### Calculated lattice parameters a of crystals of space group P-6m2

Here we summarize LDA calculations in ABINIT 10.8.3 of the lattice parameters a for 16 crystals of space group P-6m2. The mean atomic mass is included for reference and follows from the formula, not from any calculation.

| crystal | a (Å) | mean atomic mass (u) |
|---|---|---|
| In2CO | 3.8276 | 64 |
| AlBAs2 | 3.7461 | 47 |
| InAlN2 | 3.5228 | 42 |
| Al2CO | 3.4174 | 20 |
| B2SbN | 3.3057 | 39 |
| ZrHfN2 | 3.1150 | 74 |
| GaBN2 | 2.9034 | 27 |
| TiNbN2 | 2.8879 | 42 |
| B2PN | 2.8873 | 17 |
| Ta2MoN3 | 2.8868 | 83 |
| AlBN2 | 2.8380 | 16 |
| NbVN2 | 2.8191 | 43 |
| TaVN2 | 2.8148 | 65 |
| NiRu3 | 2.6496 | 90 |
| BN | 2.4888 | 12 |
| NiCu3 | 2.4556 | 62 |

Of all the crystals listed, In2CO has the largest lattice parameter a (3.8276 Å) and NiCu3 the smallest (2.4556 Å). Sorting the crystals by lattice parameter a does not put them in any recognizable order of mean atomic mass.